## Crystals of 5 elements: volume per atom, density and band gap

The table lists the volume per atom, density and band gap of 12 crystals of 5 elements, calculated with r2SCAN in VASP. The mean atomic masses are determined by the formulas, not by the calculations.

\begin{tabular}{lrrrrr}
\hline
crystal & structure & volume per atom (Å³) & mean atomic mass (u) & density (g/cm³) & band gap (eV) \\
\hline
BaSr2Hf4PbO12 & I4/mmm & 14.02 & 71.3 & 8.4 & 4.08 \\
La3Y3TaNbO14 & P1 & 14.02 & 53.7 & 6.4 & 3.64 \\
Y4HfTi2SnO14 & C2/m & 12.30 & 44.2 & 6.0 & 3.50 \\
Al2Ga2SbAs2P & C2 & 23.63 & 62.0 & 4.4 & 1.07 \\
Al3GaIn2Sb2As4 & Cm & 26.67 & 77.0 & 4.8 & 0.98 \\
Sc4Cu2AsPSe4 & C222 & 25.20 & 60.7 & 4.0 & 0.71 \\
Ti4Ni4PtSi2Ge & Pm & 13.62 & 62.5 & 7.6 & 0.00 \\
TaNbVCN2 & Amm2 & 10.87 & 60.8 & 9.3 & 0.00 \\
Ti2TaVSi4Ge4 & C222 & 14.61 & 60.9 & 6.9 & 0.00 \\
In4Cu2AsPSe4 & C222 & 25.44 & 84.0 & 5.5 & 0.00 \\
ZnAgAuGeTe4 & I-4 & 30.19 & 119.2 & 6.6 & 0.00 \\
InGeSnSb3Te8 & Pm & 31.80 & 120.9 & 6.3 & 0.00 \\
\hline
\end{tabular}

With some exceptions, the crystals with higher mean atomic masses are also those with larger volumes per atom. Ti4Ni4PtSi2Ge and Sc4Cu2AsPSe4 run against this tendency. Although the mean atomic mass of Ti4Ni4PtSi2Ge is higher, 62.5 u as against 60.7 u, its volume per atom (13.62 Å³) is smaller than that of Sc4Cu2AsPSe4 (25.20 Å³). The mean atomic mass hardly differs between Sc4Cu2AsPSe4 and Ti2TaVSi4Ge4, 60.7 u against 60.9 u, whereas the volume per atom differs clearly, 25.20 Å³ against 14.61 Å³. Of the crystals listed, InGeSnSb3Te8 has the largest volume per atom, 31.80 Å³, and TaNbVCN2 has the smallest, 10.87 Å³. A calculated result does not establish that a crystal can be made, and some of the crystals considered here exist only on paper.